Minimum optical phonon frequency, shear modulus, density and Debye temperature across crystals of four elements

Table entries give the minimum optical phonon frequency, shear modulus, density and Debye temperature for 18 crystals of four elements. These values come from PET-OMat-S calculations carried out in UPET.

```
crystal      structure  min. optical phonon at Γ (cm⁻¹)  shear modulus (GPa)  density (g/cm³)  elastic Debye temperature (K)
VMnSbAs           P3m1                           145.90                37.45             6.94                            293
ZrSi5SnC5           P3                           139.81                63.32             4.48                            538
Nb4Co4SiGe3      P-43m                           135.06                92.10             7.65                            462
TaCoRhRu          Pmmm                           127.94               125.48            13.25                            425
Al6NiRh2Ru3       Cmmm                           117.85               101.01             7.57                            510
ZrHf2TiN4         C2/m                           116.24               138.00            10.09                            544
FeNiPdPt          Pmmm                           113.65                84.17            12.71                            357
Zr2Nb3C2N3         R3m                            92.37               139.38             7.49                            630
NbCrAlC         P6_3mc                            85.90               105.19             5.83                            594
CoNi2RuSi8        Cmmm                            85.41                43.29             5.08                            410
Al3CoNiPt         P4mm                            76.43                64.22             8.52                            392
Hf3VWC5            R3m                            73.92               179.91            12.17                            564
Al3BSbP3          P3m1                            57.82                34.85             3.14                            406
Ba2Ca3As2O2     I4/mmm                            47.23                26.57             4.20                            283
ZrNb3Mo2C3        P3m1                            45.94                80.35             7.84                            442
Mg2Cd2Te3S        Pmm2                            34.33                13.93             4.41                            186
Ga2In3Sb4As       Imm2                            33.39                21.58             5.35                            209
Cs2MgPbBr6      P4/mmm                          −106.50                 8.88             4.24                            143
```

Crystals with a higher shear modulus tend to have a higher density as well. The tendency does not hold for Zr2Nb3C2N3 and FeNiPdPt. Of the two, Zr2Nb3C2N3 has the higher shear modulus, at 139.38 GPa compared with 84.17 GPa. Its density, however, is lower: 7.49 g/cm³ compared with 12.71 g/cm³. The tendency is broken once more by NbCrAlC in comparison with Al3CoNiPt. Of the two, NbCrAlC shows the higher shear modulus, 105.19 GPa as opposed to 64.22 GPa. Its density of 5.83 g/cm³ is lower than that of Al3CoNiPt, which is 8.52 g/cm³. The density ranges from 3.14 g/cm³ for Al3BSbP3 to 13.25 g/cm³ for TaCoRhRu. Some frequencies in the table carry a negative sign. These entries stand for imaginary modes. Their presence shows that the structure is not stable in this form.